### Table of density of states near the Fermi level, mean nearest-neighbour distance and electron–phonon coupling constant, crystals that contain molybdenum

This table holds calculated density of states near the Fermi level, mean nearest-neighbour distance and electron–phonon coupling constant for 15 crystals that contain molybdenum. The calculations used r2SCAN as implemented in the unnamed plane-wave code.

| crystal | structure | DOS within 0.2 eV of the Fermi level (states/eV per atom) | mean nearest-neighbour distance (Å) | electron–phonon coupling λ |
|---|---|---|---|---|
| Ta3Mo | P4/mmm | 1.079 | 2.82 | 0.820 |
| TaWMo | I4mm | 0.357 | 2.75 | 0.168 |
| CuMo3 | Cu3Au type | 0.518 | 2.74 | 0.459 |
| TiTaIrMo | F-43m | 0.249 | 2.73 | 0.157 |
| TaWMo4 | Cmmm | 0.454 | 2.72 | 0.277 |
| HfMoSi4 | P4/mmm | 0.250 | 2.63 | 0.404 |
| WMoSi2Ge2 | Amm2 | 0.095 | 2.62 | 0.120 |
| HfMoSi | Ima2 | 0.525 | 2.61 | 0.241 |
| Ti2MoSi6 | C222 | 0.272 | 2.54 | 0.244 |
| Mo2SbP | P-6m2 | 0.553 | 2.53 | 0.426 |
| W3Mo2C5 | P-6m2 | 0.162 | 2.20 | 0.169 |
| W2MoC3 | P-6m2 | 0.163 | 2.20 | 0.168 |
| TaNb2MoC2 | P3m1 | 0.344 | 2.17 | 0.355 |
| TiMoN | P3m1 | 0.415 | 2.08 | 0.459 |
| MoB2 | I4_1/amd | 0.410 | 1.98 | 1.550 |

In most cases, the density of states near the Fermi level is higher where the electron–phonon coupling constant is larger. HfMoSi4 has a larger electron–phonon coupling constant than HfMoSi (0.404 against 0.241). Its density of states near the Fermi level is nevertheless lower: 0.250 states/eV per atom against 0.525 states/eV per atom. The mean electron–phonon coupling constant is 0.180 among the 5 crystals that contain tungsten and 0.511 among the others. Range of the electron–phonon coupling constant: from 0.120 for WMoSi2Ge2 to 1.550 for MoB2.